Calculated minimum direct gap and ionisation energy for sheets that contain hydrogen

I ran LDA calculations in SIESTA for 9 sheets that contain hydrogen and collected their minimum direct gap and ionisation energy in the table below.

```
crystal,form,minimum direct gap (eV),ionisation energy (eV)
MgAl2H8,single layer,4.40,7.71
Si3H,2 layers,1.29,4.75
MgH2O2,single layer,3.87,4.59
LiHO,4 layers,4.25,5.03
ZnH2O2,single layer,2.70,3.89
Y2MgH8,single layer,2.48,6.75
MgB2H8,single layer,5.43,8.50
CdH2O2,single layer,2.37,4.42
CaH2O2,single layer,4.22,4.95
```

As a rule in this table, a larger minimum direct gap goes together with a higher ionisation energy. ZnH2O2 and Si3H go against this. ZnH2O2 has the larger minimum direct gap of the two, 2.70 eV compared with 1.29 eV, but its ionisation energy, 3.89 eV, is lower than the 4.75 eV of Si3H. MgH2O2 and Y2MgH8 also go against the trend: MgH2O2 has the larger minimum direct gap (3.87 eV against 2.48 eV), yet its ionisation energy is lower, 4.59 eV against 6.75 eV for Y2MgH8. Of all entries, MgB2H8 comes out with the highest ionisation energy (8.50 eV). The lowest ionisation energy is that of ZnH2O2, at 3.89 eV. I split the table: the 5 crystals that contain oxygen average 4.58 eV in ionisation energy, the remaining ones 6.93 eV.